## Crystals of space group P3m1: mean nearest-neighbour distance, density and Young's modulus

The mean nearest-neighbour distance, density and Young's modulus shown here for 10 crystals of space group P3m1 were not measured but calculated, with PET-MAD-S 1.6 as implemented in UPET.

| crystal | mean nearest-neighbour distance (Å) | density (g/cm³) | Young's modulus (GPa) |
|---|---|---|---|
| Be2Cd2HgSe5 | 2.427 | 5.77 | 51.57 |
| Ga2In4Sb3As3 | 2.637 | 5.53 | 63.02 |
| MgZnO2 | 1.969 | 4.29 | 121.34 |
| BaCaY2Mg8 | 3.249 | 2.66 | 49.56 |
| TiTaNbC3 | 2.203 | 9.12 | 393.99 |
| In3SbAsN | 2.451 | 6.02 | 57.29 |
| In2PN | 2.268 | 5.62 | 95.22 |
| Zn3HgTe2Se2 | 2.556 | 6.17 | 55.95 |
| Al3CuPt | 2.478 | 7.33 | 200.06 |
| SiPb3 | 2.767 | 7.55 | 35.51 |

A tendency was apparent for the Young's modulus to be lower in crystals whose mean nearest-neighbour distance was larger. This did not hold for Ga2In4Sb3As3 and Be2Cd2HgSe5. The mean nearest-neighbour distance of Ga2In4Sb3As3, 2.637 Å, exceeded that of Be2Cd2HgSe5, 2.427 Å, but the Young's modulus of Ga2In4Sb3As3 was higher, at 63.02 GPa against 51.57 GPa. Among these crystals, SiPb3 had the lowest Young's modulus (35.51 GPa) and TiTaNbC3 the highest (393.99 GPa).